This table collects calculated values for 8 films that contain germanium. The properties shown are ionisation energy, band gap and electron affinity, and every value comes from PBE calculations in VASP. Before these calculations, the crystal structures had been relaxed with PBEsol.

```
crystal            crystal structure              film  ionisation energy (eV)  band gap (eV)  electron affinity (eV)
Si2Ge3Sn(100)                  I-4m2   6.1 Å, H-capped                   4.472            1.0                     3.4
SiGe3(11-20)                    P3m1   9.9 Å, H-capped                   4.526            1.1                     3.4
Si4GeSn(010)                    Imm2   8.0 Å, H-capped                   4.484            0.9                     3.6
SiGe2Sn(10-10)                P6_3mc  10.7 Å, H-capped                   4.375            0.5                     3.9
HfGeO4(100)                     Cmmm            13.0 Å                   7.906            1.2                     6.7
SiGe4Sn(100)                    Imm2   8.2 Å, H-capped                   4.450            0.8                     3.7
MgGeO3(100)                     C2/m            18.5 Å                   7.889            2.8                     5.1
Ge3Sn2Te3Se2(010)                 Cm             4.2 Å                   4.353            0.5                     3.8
```

The ionisation energy and the band gap tend to go together here. In most cases, a crystal whose ionisation energy is higher also has a band gap that is larger, although there can be exceptions. One exception is given by Si4GeSn(010) and Si2Ge3Sn(100), with values of ionisation energy of 4.484 eV and 4.472 eV and values of band gap of 0.9 eV and 1.0 eV. Here the crystal with the higher ionisation energy, Si4GeSn(010), has the smaller band gap. For HfGeO4(100) the ionisation energy is 7.906 eV, and for MgGeO3(100) it is 7.889 eV, which is very close. The band gap of the two is not close at all: 1.2 eV compared with 2.8 eV. The 5 crystals that contain tin have a mean band gap of 0.7 eV, while the rest have a mean of 1.7 eV.